**Films that contain sulfur: band gap, density of states near the Fermi level and mean nearest-neighbour distance**

We calculated the band gap, density of states near the Fermi level and mean nearest-neighbour distance of 8 films that contain sulfur with PBE, using VASP 6.6.1. The results are summarized in the table.

```
crystal,crystal structure,film,band gap (eV),DOS within 0.2 eV of the Fermi level (states/eV per atom),mean nearest-neighbour distance (Å)
YS(001),rock salt,11.1 Å,0.000,0.517,2.734
YFeAsS(100),P4/nmm,8.9 Å,0.000,0.444,2.471
CoMo2S4(100),C2/m,11.3 Å,0.000,0.612,2.280
NiSbS(001),P2_13,8.9 Å,0.000,0.474,2.372
Mg2Ni7S6(10-11),–,"12 Å, Mg at the surface",0.000,0.596,2.261
Ni2AsPS2(001),P2_1,5.6 Å,0.000,0.786,2.235
TiS(11-20),WC type,8.2 Å,0.000,0.891,2.429
NdS(001),rock salt,5.8 Å,0.000,2.281,2.855
```

The mean nearest-neighbour distance ranges from 2.235 Å for Ni2AsPS2(001) to 2.855 Å for NdS(001). Knowing the density of states near the Fermi level of a crystal here says little about its mean nearest-neighbour distance.